This table shows the maximum shift of a host atom, outward shift of the neighbours and gap between filled and empty levels of 16 point defects in crystals that contain nitrogen. None of the values is measured: all were calculated in VASP 6.6.1 with r2SCAN.

| crystal | crystal structure | defect | max. shift of a host atom (Å) | mean outward shift of neighbours (Å) | gap between filled and empty levels (eV) |
|---|---|---|---|---|---|
| Si2N2O | Cmc2_1 | O vacancy, cell of 29 atoms | 0.255 | -0.2 | 4.91 |
| AlBN2 | R3m | B-on-Al antisite, cell of 28 atoms | 0.188 | -0.2 | 3.88 |
| GaBN2 | P3m1 | B-on-Ga antisite, cell of 36 atoms | 0.223 | -0.2 | 3.83 |
| ScGaN2 | R-3m | Ga-on-Sc antisite, cell of 28 atoms | 0.064 | -0.1 | 2.16 |
| B2PN | P3m1 | P vacancy, cell of 35 atoms | 0.307 | -0.2 | 1.09 |
| Sc3InN4 | Pm-3m | In-on-Sc antisite, cell of 32 atoms | 0.074 | 0.0 | 0.94 |
| H4NF | P6_3mc | F vacancy, cell of 35 atoms | 0.043 | 0.0 | 0.36 |
| AlGaB4N6 | Cm | N vacancy (site 4 of 6), cell of 35 atoms | 0.578 | 0.2 | 0.32 |
| Si2GeN4 | Pm | N vacancy (site 2 of 8), cell of 27 atoms | 0.406 | -0.1 | 0.28 |
| Al5GaN6 | P3m1 | N vacancy (site 4 of 6), cell of 47 atoms | 0.069 | 0.0 | 0.00 |
| ScAlN2 | P4/mmm | N vacancy (next to 2 Al and 4 Sc), cell of 31 atoms | 0.127 | 0.1 | 0.00 |
| InN | wurtzite | In vacancy, cell of 35 atoms | 0.265 | 0.2 | 0.00 |
| Y3AlN4 | P-43m | Al vacancy, cell of 31 atoms | 1.155 | 1.2 | 0.00 |
| ScInN2 | R-3m | Sc vacancy, cell of 27 atoms | 0.167 | 0.2 | 0.00 |
| NaSi2N3 | Cmc2_1 | Na vacancy, cell of 35 atoms | 0.157 | 0.1 | 0.00 |
| AlB4Sb4N | R3m | Al-on-B antisite (site 3 of 4), cell of 30 atoms | 0.255 | 0.2 | 0.00 |

If we compare the outward shift of the neighbours with the gap between filled and empty levels, we see a general tendency for a larger outward shift of the neighbours to come with a smaller gap between filled and empty levels. An exception is the N vacancy in AlGaB4N6. Its outward shift of the neighbours (0.2 Å) is larger than that of the N vacancy in Al5GaN6 (0.0 Å), while its gap between filled and empty levels (0.32 eV) is larger than that of the N vacancy in Al5GaN6 (0.00 eV). The In-on-Sc antisite in Sc3InN4 and the N vacancy in Si2GeN4 also go against the tendency. The In-on-Sc antisite in Sc3InN4 has the larger outward shift of the neighbours of the two, 0.0 Å compared with -0.1 Å, but its gap between filled and empty levels of 0.94 eV is larger than the 0.28 eV of the N vacancy in Si2GeN4.